**Table of band gap and net spin moment per atom for crystals that contain chromium**

This table lists the band gap and net spin moment per atom of 9 crystals that contain chromium, calculated with HSE06 in VASP. All geometries were relaxed with PBEsol first, and the values here were calculated on those. The mean atomic mass column comes straight from the chemical formula, not from the calculations.

| crystal | mean atomic mass (u) | band gap (eV) | net moment per atom (μB) |
|---|---|---|---|
| KCrAs2O7 (C2) | 32.1 | 4.34 | 0.273 |
| Li2CrCoO4 (C2/m) | 23.6 | 3.73 | 0.000 |
| LiCr4BiO8 (I-4m2) | 39.4 | 3.19 | 0.000 |
| KCr3O8 (C2/m) | 26.9 | 2.36 | 0.250 |
| KCrAs2S7 (C2) | 42.3 | 2.11 | 0.273 |
| CrTe (NiAs type) | 89.8 | 0.00 | 1.996 |
| CrGe2Se3 (Immm) | 72.4 | 0.00 | 0.667 |
| MnCrN2F2 (Cmmm) | 28.8 | 0.00 | 0.833 |
| CrGeTe2 (Pnnm) | 95.0 | 0.00 | 1.010 |

In most cases, the crystals with a larger net spin moment per atom show a smaller band gap. KCrAs2O7 and LiCr4BiO8 go against the trend. With 0.273 μB against 0.000 μB, KCrAs2O7 has the larger net spin moment per atom, yet its band gap of 4.34 eV is larger than the 3.19 eV of LiCr4BiO8. On average, the band gap is 3.40 eV for the 4 crystals that contain oxygen and 0.42 eV for the rest.